For 9 films that contain carbon the table gives ionisation energy and electron affinity. The numbers were calculated with r2SCAN, run in the unnamed plane-wave code. The crystal structures were relaxed beforehand with PBE, a different method from the one used here.

| crystal | crystal structure | film | ionisation energy (eV) | electron affinity (eV) |
|---|---|---|---|---|
| Ag4GeCS6(010) | Cm | 11.8 Å | 5.668 | 4.8 |
| Si2GeC(100) | Pmn2_1 | 12.4 Å | 5.165 | 4.8 |
| GePb3C2(11-20) | P3m1 | 4.0 Å | 4.799 | 4.2 |
| In2CO(11-20) | R3m | 9.2 Å | 4.763 | 4.7 |
| SiGe6C(11-20) | P3m1 | 9.6 Å | 4.592 | 4.5 |
| Si3GeSn2C4(11-20) | P3m1 | 6.9 Å | 4.500 | 4.4 |
| Ge2Sn2C(010) | Cm | 7.9 Å | 4.472 | 4.3 |
| VSiC2(11-20) | P3m1 | 7.8 Å | 4.455 | 4.4 |
| ZrCdSeC(11-20) | P3m1 | 4.0 Å | 4.239 | 2.8 |

Sort by electron affinity and the ionisation energy mostly climbs along, though a few crystals step out of line. Take Si3GeSn2C4(11-20) and GePb3C2(11-20): the electron affinity is larger for Si3GeSn2C4(11-20) (4.4 eV against 4.2 eV), but the ionisation energy is lower (4.500 eV against 4.799 eV).